For 9 films with (11-20) faces, we calculated the band gap and ionisation energy with r2SCAN, using the unnamed plane-wave code. The results are collected in the table below.

```
crystal          crystal structure             film  band gap (eV)  ionisation energy (eV)
Si2Ge3Sn(11-20)               P3m1  8.0 Å, H-capped          1.415                     4.7
ZnSe(11-20)                    R3m            4.0 Å          3.080                     6.1
NaBiS2(11-20)                 R-3m            8.1 Å          2.177                     4.9
CaCuP(11-20)              P6_3/mmc            6.0 Å          0.790                     4.2
ScTlS2(11-20)             P6_3/mmc            3.7 Å          2.952                     6.0
RbBrO3(11-20)                  R3m            6.1 Å          4.981                     6.9
In2O3(11-20)                  R-3c           11.0 Å          1.059                     6.8
In5P3N2(11-20)                 R3m            7.8 Å          0.883                     5.4
KBrO3(11-20)                   R3m           17.8 Å          4.379                     6.6
```

Of all entries, RbBrO3(11-20) shows the highest ionisation energy and CaCuP(11-20) the lowest, at 6.9 eV and 4.2 eV respectively. Crystals with a higher ionisation energy tend to have a larger band gap as well, although the trend is not strict. An example that departs from the trend is In2O3(11-20). Its ionisation energy of 6.8 eV lies above the 6.0 eV of ScTlS2(11-20), yet its band gap is smaller: 1.059 eV against 2.952 eV. The tendency likewise fails for In5P3N2(11-20) and Si2Ge3Sn(11-20). At 5.4 eV, the ionisation energy of In5P3N2(11-20) is higher than the 4.7 eV of Si2Ge3Sn(11-20), while its band gap, at 0.883 eV, is smaller than that of Si2Ge3Sn(11-20) (1.415 eV).